The table below lists the volume per atom and density of 7 crystals that contain palladium, as calculated with LDA in VASP 6.6.1. Of the quantities listed, only the mean atomic mass is independent of the calculations, since it is fixed by the formula.

\begin{tabular}{lrrr}
\hline
crystal & volume per atom (Å³) & mean atomic mass (u) & density (g/cm³) \\
\hline
K3Pd (Cu3Au type) & 32.8 & 55.9 & 2.83 \\
ScPd3 (Cu3Au type) & 14.9 & 91.1 & 10.13 \\
LaPd3P (I-43m) & 17.6 & 97.8 & 9.20 \\
Nb5Pd3 (I4/mmm) & 15.9 & 98.0 & 10.22 \\
SrPd2 (cubic Laves) & 19.0 & 100.2 & 8.76 \\
InPd (rock salt) & 19.0 & 110.6 & 9.66 \\
Cd3Pd (I4/mmm) & 17.3 & 110.9 & 10.63 \\
\hline
\end{tabular}

The density ranges from 2.83 g/cm³ for K3Pd to 10.63 g/cm³ for Cd3Pd. The table shows a broad inverse tendency: where the volume per atom is larger, the density is usually lower. Cd3Pd departs from this trend. Its volume per atom is larger than that of ScPd3 (17.3 Å³ against 14.9 Å³), yet its density is higher (10.63 g/cm³ against 10.13 g/cm³). Density is the mean atomic mass divided by the volume per atom. For Cd3Pd, the mean atomic mass is 110.9 u, against 91.1 u for ScPd3, and this heavier average more than offsets its larger volume per atom. That is why Cd3Pd is the denser crystal.

LDA usually gives volumes slightly smaller than measured, and hence densities slightly too high.